Calculations with r2SCAN, carried out in VASP, yielded the mean nearest-neighbour distance, formation energy and density of the 16 crystals that contain molybdenum shown in the table. No calculation is involved in the mean atomic mass, which is given by the formula of each crystal.

```
crystal   structure  mean nearest-neighbour distance (Å)  mean atomic mass (u)  formation energy (eV/atom)  density (g/cm³)
W3Mo5            C2                                2.733                128.91                      0.0001            13.55
RuMo2Si6      P-3m1                                2.458                 51.28                     -0.0959             5.56
HfMoC2        P-4m2                                2.059                 74.62                     -0.0987             8.78
ZnMoN2        P-3m1                                2.095                 47.34                     -0.1286             7.75
AlIrMo6        Pm-3                                2.534                 99.36                     -0.1775            10.79
Ru2MoSi6     I4/mmm                                2.494                 51.84                     -0.2857             6.55
Mo5SiB2      I4/mcm                                2.293                 66.18                     -0.4198             8.71
WMo2N3       Cmc2_1                                2.166                 69.63                     -0.4355            11.51
TaNbMoC3       P3m1                                2.212                 67.64                     -0.4364            10.28
WMo3N4       P6_3mc                                2.145                 65.96                     -0.4794            10.84
AlMoB          Cmcm                                2.156                 44.58                     -0.4836             6.40
Nb2MoCN2       P3m1                                2.158                 53.63                     -0.7234             8.27
TaMoN         I-4m2                                2.139                 96.97                     -0.7358            12.80
W3MoO12        I4mm                                1.820                 52.47                     -2.2464             6.21
TiW2MoO8         Cm                                1.949                 53.29                     -2.2969             7.95
KAlMo2O8      P-3m1                                1.858                 32.16                     -2.4852             3.43
```

Among the crystals listed, W3Mo5 has the highest density, at 13.55 g/cm³, and KAlMo2O8 the lowest, at 3.43 g/cm³. In most cases, the density is higher where the mean atomic mass is higher. The tendency is not followed by HfMoC2 and WMo3N4. Although the mean atomic mass of HfMoC2 is higher (74.62 u against 65.96 u), its density is lower than that of WMo3N4 (8.78 g/cm³ against 10.84 g/cm³). The lower density of HfMoC2 compared with WMo3N4, despite its heavier atoms, is explained by the greater volume per atom, 14.111 Å³ against 10.109 Å³. A mean density of 5.86 g/cm³ is found for the 3 crystals that contain oxygen. The others average 9.37 g/cm³.